The following table holds calculated values. It gives the effective hole mass, band gap and effective electron mass for 11 crystals that contain sulfur. The calculations used r2SCAN in VASP 6.6.1. The geometries come from an earlier relaxation with rev-vdW-DF2, a separate method. The formula of each crystal gives its mean atomic mass. No calculation is involved in that value.

<table>
<tr><th>crystal</th><th>structure</th><th>hole mass (mₑ)</th><th>band gap (eV)</th><th>mean atomic mass (u)</th><th>electron mass (mₑ)</th></tr>
<tr><td>ZrSO</td><td>P3m1</td><td>0.5</td><td>2.020</td><td>46.4</td><td>1.22</td></tr>
<tr><td>MoS2</td><td>P6_3/mmc</td><td>0.7</td><td>1.000</td><td>53.4</td><td>0.61</td></tr>
<tr><td>CdSnS2</td><td>R3m</td><td>0.8</td><td>0.943</td><td>73.8</td><td>0.45</td></tr>
<tr><td>ZrSn2S6</td><td>P-3m1</td><td>0.9</td><td>1.264</td><td>57.9</td><td>0.63</td></tr>
<tr><td>Ge8TeSe5S2</td><td>Pm</td><td>0.4</td><td>0.798</td><td>73.0</td><td>0.26</td></tr>
<tr><td>VReW2S8</td><td>Imm2</td><td>0.8</td><td>0.650</td><td>71.8</td><td>0.76</td></tr>
<tr><td>MgPbSeS</td><td>P6_3mc</td><td>0.7</td><td>1.673</td><td>85.6</td><td>0.41</td></tr>
<tr><td>Sn8Se5S3</td><td>Cm</td><td>0.3</td><td>0.839</td><td>90.0</td><td>0.21</td></tr>
<tr><td>Sn3Se5S</td><td>P3m1</td><td>0.7</td><td>0.777</td><td>87.0</td><td>0.31</td></tr>
<tr><td>ZrPtS4</td><td>P2/m</td><td>0.6</td><td>0.817</td><td>69.1</td><td>0.43</td></tr>
<tr><td>Pd2Pt2TeSe6S</td><td>P1</td><td>0.6</td><td>0.328</td><td>103.0</td><td>0.42</td></tr>
</table>

The largest effective electron mass belongs to ZrSO. The smallest effective electron mass belongs to Sn8Se5S3. Crystals with a larger effective electron mass mostly have a lower mean atomic mass. Compare Pd2Pt2TeSe6S with Ge8TeSe5S2. The effective electron mass is larger for Pd2Pt2TeSe6S (0.42 mₑ against 0.26 mₑ). The mean atomic mass is higher for Pd2Pt2TeSe6S (103.0 u against 73.0 u). This runs against the tendency. Of the crystals in the table, 5 contain selenium. For these, the effective electron mass averages 0.32 mₑ. For the rest, it averages 0.68 mₑ.